Surface energy and mean nearest-neighbour distance computed for films with (001) faces

This table lists the surface energy and mean nearest-neighbour distance of 12 films with (001) faces, calculated with PET-MAD-S 1.6 in UPET 0.3.1.

```
crystal      crystal structure    film  surface energy (J/m²)  mean nearest-neighbour distance (Å)
NaTl(001)                Fd-3m  11.2 Å                  0.427                                 3.25
LaTe(001)            rock salt  12.8 Å                  0.395                                 3.19
PbSe(001)            rock salt   9.3 Å                  0.310                                 3.00
PbS(001)             rock salt  14.9 Å                  0.263                                 2.84
CaBr2(001)                Pnnm  10.8 Å                  0.409                                 2.83
NbW(001)                P2_1/m  21.2 Å                  2.863                                 2.72
LaAs2(001)              P2_1/c  15.2 Å                  0.996                                 2.67
ScP(001)             rock salt  15.8 Å                  0.864                                 2.63
PdSb2(001)                Pa-3   6.5 Å                  0.673                                 2.63
GaAu(001)                 Pnma   6.3 Å                  0.847                                 2.59
TiSiGe(001)               C2/c   8.6 Å                  1.677                                 2.52
InN(001)             rock salt  11.6 Å                  0.950                                 2.31
```

NbW(001) shows the highest surface energy in the set, 2.863 J/m², while PbS(001) shows the lowest, 0.263 J/m². In general, a higher surface energy is accompanied by a smaller mean nearest-neighbour distance, with some exceptions. NbW(001) and GaAu(001) run against the tendency: with a surface energy of 2.863 J/m² against 0.847 J/m², NbW(001) has the higher surface energy, whereas its mean nearest-neighbour distance, 2.72 Å against 2.59 Å, is larger.